# Crystals of space group P2/m: densities

The following table collects densities for 18 crystals of space group P2/m. These are calculated values, obtained with PBEsol using VASP 6.6.1. The mean atomic mass follows from the formula alone, so it is not among the calculated results.

| crystal | mean atomic mass (u) | density (g/cm³) |
|---|---|---|
| Pb6TeSe2S3 | 135.4 | 8.0 |
| CaHfCd4Sb4 | 115.5 | 7.3 |
| Ti3NbO8 | 30.4 | 4.7 |
| TiTaNb2Re4 | 144.9 | 15.5 |
| Zr2TiN3 | 45.4 | 6.8 |
| FeSeS | 55.6 | 6.3 |
| Ti6CN5 | 30.8 | 5.4 |
| Co5Si3Ge2 | 52.4 | 7.9 |
| HfNbRu2O8 | 50.1 | 7.4 |
| ZrHfO | 95.2 | 10.3 |
| Pt3SnTe8 | 143.7 | 9.3 |
| Ti3TaNb2C6 | 48.5 | 7.7 |
| Zr6CN5 | 52.4 | 7.3 |
| NiPdRu2Si8 | 49.3 | 5.6 |
| EuScMn4P4 | 54.1 | 5.8 |
| FeNiP4 | 39.7 | 5.1 |
| LiAgH2F4 | 24.1 | 3.8 |
| Al2GaTl | 82.0 | 6.8 |

The density of TiTaNb2Re4, 15.5 g/cm³, is the highest in the table, while that of LiAgH2F4, 3.8 g/cm³, is the lowest. There is a tendency in the table for the mean atomic mass to be higher where the density is higher. An exception is Ti3TaNb2C6. Its density (7.7 g/cm³) is higher than that of FeSeS (6.3 g/cm³), while its mean atomic mass (48.5 u) is lower than that of FeSeS (55.6 u). FeSeS has heavier atoms than Ti3TaNb2C6, yet it is less dense. This follows from the room its atoms occupy, 14.6 Å³ per atom against 10.5 Å³, since density is the mean atomic mass divided by the volume per atom.